Calculations with GFN1-xTB in tblite gave the minimum direct gap, density and volume per atom of 6 crystals of two elements, which are listed in the table.

| crystal | minimum direct gap (eV) | density (g/cm³) | volume per atom (Å³) |
|---|---|---|---|
| BN (R3m) | 4.04 | 2.23 | 9.245 |
| SiC3 (Pmm2) | 0.96 | 2.37 | 11.243 |
| Si3Ge (Pm) | 0.36 | 2.89 | 22.547 |
| Si3Ge (R3m) | 0.97 | 2.89 | 22.533 |
| ZrS2 (I4_1/amd) | 0.93 | 3.59 | 23.971 |
| SiGe2 (Cmcm) | 0.27 | 4.08 | 23.527 |

Crystals with a larger minimum direct gap mostly had a lower density. Against this, Si3Ge (R3m) had a larger minimum direct gap than SiC3 (0.97 eV and 0.96 eV), while its density was higher (2.89 g/cm³ and 2.37 g/cm³).